### Calculated density and shear modulus for crystals of two elements

The following 11 crystals of two elements were calculated with PET-MAD-S 1.6 in UPET, and the table reports their density and shear modulus.

\begin{tabular}{lrrr}
\hline
crystal & structure & density (g/cm³) & shear modulus (GPa) \\
\hline
Si3Ge & C2/m & 3.138 & 52.22 \\
Ta7Nb & Im-3m & 15.534 & 31.71 \\
CuCl & zinc blende & 4.298 & 9.91 \\
AuPb4 & Ccce & 11.519 & 7.51 \\
BaBr2 & fluorite & 4.287 & 10.14 \\
GeSn & wurtzite & 5.468 & 27.33 \\
WC & wurtzite & 12.966 & 36.81 \\
Al5Cu & P2/m & 3.662 & 44.74 \\
TiV & Pmmn & 5.429 & 43.04 \\
Ta3W4 & R3 & 18.126 & 83.04 \\
SiGe9 & R3m & 5.000 & 37.74 \\
\hline
\end{tabular}

The densities range from 3.138 g/cm³ for Si3Ge to 18.126 g/cm³ for Ta3W4. No clear relation between the shear modulus and the density is apparent in this table. Splitting the table by whether the crystals contain germanium gives mean densities of 4.535 g/cm³ for those 3 and 9.478 g/cm³ for the rest.